### Calculated volume per atom, Debye temperature and density for crystals of space group Amm2

For 11 crystals of space group Amm2 I computed the volume per atom, Debye temperature and density using PET-OMat-S as implemented in UPET. The values are collected below.

```
crystal      volume per atom (Å³)  elastic Debye temperature (K)  density (g/cm³)
Co2Ni2PdPt3                  13.3                          348.9            14.43
FeNiCu5Pt                    12.3                          332.6            10.58
MnWSi2                       13.1                          402.5             9.34
YPdC2                        13.8                          413.9             6.61
V2Co4Si3Ge                   12.8                          392.2             6.41
MgCdHg2Te3S                  33.3                          156.5             5.94
GaIn3BiAs3                   30.7                          193.6             5.73
Y3Sc3FeSb2                   24.5                          287.4             5.27
TiNbSi4                      14.7                          580.9             4.76
Mg5Ag3                       19.6                          252.9             4.70
Sr4In2PN                     30.7                          193.5             4.23
```

There is a tendency for the Debye temperature to be lower in crystals whose volume per atom is larger, but it does not hold for every pair. An exception I find is TiNbSi4, whose volume per atom (14.7 Å³) is larger than that of FeNiCu5Pt (12.3 Å³) while its Debye temperature (580.9 K) is higher than that of FeNiCu5Pt (332.6 K).